## Computed minimum optical phonon frequencies for crystals of space group I4/mmm

Runs in MACE with MACE-MPA-0+D3(BJ) gave the minimum optical phonon frequencies of the 9 crystals of space group I4/mmm listed in the table. Mean atomic masses were taken from the formulas, not from the calculations.

```
crystal       min. optical phonon at Γ (cm⁻¹)  mean atomic mass (u)
Gd2SeO2                                    73                  85.1
Gd2TeO2                                    60                  94.8
La2Hf3Ag2O10                             -110                  69.9
Ba3Sn2O7                                   69                  63.5
Sr2PbO4                                   -66                  63.8
Cs2RbI3                                    14                 122.0
YAlIn2N4                                 -329                  50.2
Gd2SO2                                     86                  75.7
Ca4Sb2O                                    74                  60.0
```

No clear tendency linked the mean atomic mass to the minimum optical phonon frequency among these crystals. The highest minimum optical phonon frequency in the table was found for Gd2SO2, at 86 cm⁻¹. The lowest minimum optical phonon frequency was that of YAlIn2N4, at -329 cm⁻¹.

Mean minimum optical phonon frequency: 73 cm⁻¹ for the 3 crystals that contain gadolinium, -58 cm⁻¹ for the others. With one element replaced by the next one down its group, the minimum optical phonon frequency went down each time (Gd2SO2 86 cm⁻¹, Gd2SeO2 73 cm⁻¹, Gd2TeO2 60 cm⁻¹). The phonon table listed an imaginary mode as a negative frequency. Such a mode meant that the structure was not stable in this form.